Below are the minimum direct gap and mean nearest-neighbour distance of 9 single layers, all calculated in the unnamed code at the PBE level.

```
crystal	minimum direct gap (eV)	mean nearest-neighbour distance (Å)
Bi4Te3Se2S	1.179	2.99
GaGe2SbS5	0.801	2.62
Bi4Te3O3	0.571	2.57
GeSnSe3S	0.419	2.57
AgBiP2Te6	0.686	2.55
WSeS	1.696	2.46
Zr2Se3S3	0.761	2.45
Nb2GaInSe4S4	0.192	2.45
MgSnP2S6	2.385	2.20
```

The minimum direct gap is largest for MgSnP2S6, at 2.385 eV, and smallest for Nb2GaInSe4S4, at 0.192 eV. Sorting by mean nearest-neighbour distance gives no clear order in minimum direct gap. Similar in mean nearest-neighbour distance, at 2.46 Å and 2.45 Å, WSeS and Nb2GaInSe4S4 differ clearly in minimum direct gap, at 1.696 eV and 0.192 eV.